The table below lists the net spin moment per atom and density of 10 crystals that contain cobalt, calculated with PBEsol in VASP.

```
crystal,structure,net moment per atom (μB),density (g/cm³)
CoCuF8,C2,0.20,3.92
Co3Ag2,R-3m,1.00,10.01
CoPd,CsCl type,1.11,10.69
CoCu3,Cmme,0.42,9.27
SrNdCoO4,I4mm,0.44,7.02
CoSO4,Cmcm,0.50,3.93
CoNiSb2O6,P4mm,0.10,6.85
CoMo15,Pm-3m,0.09,10.31
CaCoNiAs2,I-4m2,0.18,6.41
Al8Co3NiCu3Pt,Pmm2,0.05,7.06
```

Of all the crystals listed, CoPd comes out with the largest net spin moment per atom (1.11 μB), while Al8Co3NiCu3Pt has the smallest (0.05 μB). Sorting the crystals by net spin moment per atom does not bring any clear order into the density. The 3 crystals that contain nickel have a mean net spin moment per atom of 0.11 μB, the others one of 0.54 μB.